## Calculated Poisson's ratio and lattice parameter b of crystals of space group C222 that contain germanium

The following table reports calculated Poisson's ratio and lattice parameter b for 13 crystals of space group C222 that contain germanium, obtained with PET-OMat-S in UPET 0.3.1.

| crystal | Poisson's ratio | b (Å) |
|---|---|---|
| Zr3TiSi4Ge4 | 0.217 | 9.03 |
| Zr2NbGe6 | 0.227 | 8.93 |
| Ti2NbGe6 | 0.237 | 8.65 |
| TaV2Ge6 | 0.240 | 8.50 |
| Zr2TaGe6 | 0.229 | 8.92 |
| TaW2Ge6 | 0.261 | 8.51 |
| Ta2NbGe6 | 0.244 | 8.69 |
| TaNb2Ge6 | 0.238 | 8.70 |
| NbMo2Ge6 | 0.238 | 8.53 |
| Ti2TaVSi4Ge4 | 0.213 | 8.66 |
| HfTiNb2Ge8 | 0.231 | 8.95 |
| Si11Ge | 0.311 | 6.79 |
| ZrTi3Si4Ge4 | 0.209 | 8.81 |

For the majority of entries, a crystal whose lattice parameter b is larger than that of another has a lower Poisson's ratio. This trend is not without exceptions. HfTiNb2Ge8 has a larger lattice parameter b than Ti2TaVSi4Ge4 (8.95 Å against 8.66 Å), yet its Poisson's ratio is higher (0.231 against 0.213). The 5 crystals that contain titanium have a mean Poisson's ratio of 0.221, compared with 0.248 for the remaining crystals.